The table gives calculated density of states near the Fermi level and maximum atomic spin moment for 17 films that contain platinum. The calculations were done in SIESTA at the PBE level. The structures we used were relaxed beforehand with a different method, PBEsol.

| crystal | crystal structure | film | DOS within 0.2 eV of the Fermi level (states/eV per atom) | max. spin moment of an atom (μB) |
|---|---|---|---|---|
| V2Ni3Pt3Si3Ge(110) | – | 7 Å, V at the surface | 0.82 | 1.39 |
| FePt2Mo(110) | P4/mmm | 3.8 Å | 0.85 | 3.09 |
| Fe2PdPt(110) | Pmmm | 8.7 Å | 0.87 | 3.07 |
| MnPt3(111) | – | 9 Å, Mn at the surface | 0.93 | 4.03 |
| FeCo2Pt(110) | Pmmm | 4.2 Å | 0.98 | 2.84 |
| Fe2NiPt(110) | Pmmm | 4.2 Å | 1.08 | 3.02 |
| FeNi2Pd2Pt(100) | C2 | 6.5 Å | 1.14 | 3.17 |
| AlCo2Pt(110) | Pmmm | 6.4 Å | 1.24 | 1.48 |
| CoPt(110) | P4/mmm | 11.3 Å | 1.26 | 2.04 |
| VPt3(111) | Cu3Au type | 6.7 Å | 1.26 | 1.50 |
| Co2Ni2Pt(11-20) | R3m | 7.7 Å | 1.31 | 1.97 |
| CoNiPt(100) | P4/nmm | 6.6 Å | 1.33 | 1.99 |
| NiPt(11-20) | R-3m | 9.4 Å | 1.53 | 0.93 |
| Co2PtIr(100) | I-4m2 | 3.7 Å | 1.54 | 2.03 |
| Ni6PdPt(110) | – | 8 Å, Pt at the surface | 1.70 | 0.77 |
| Ni2Pt(10-11) | P-3m1 | 4.3 Å | 1.72 | 0.86 |
| Ni6Pt(100) | C2/m | 5.0 Å | 1.72 | 0.77 |

For the 5 crystals in the table that contain iron, the mean maximum atomic spin moment comes to 3.04 μB. For all the others it is 1.65 μB. In general, the density of states near the Fermi level goes down as the maximum atomic spin moment goes up, although not in every case. One case that goes against this is FeNi2Pd2Pt(100) compared with V2Ni3Pt3Si3Ge(110). With a maximum atomic spin moment of 3.17 μB against 1.39 μB, FeNi2Pd2Pt(100) has the larger maximum atomic spin moment, but its density of states near the Fermi level of 1.14 states/eV per atom is higher than the 0.82 states/eV per atom of V2Ni3Pt3Si3Ge(110).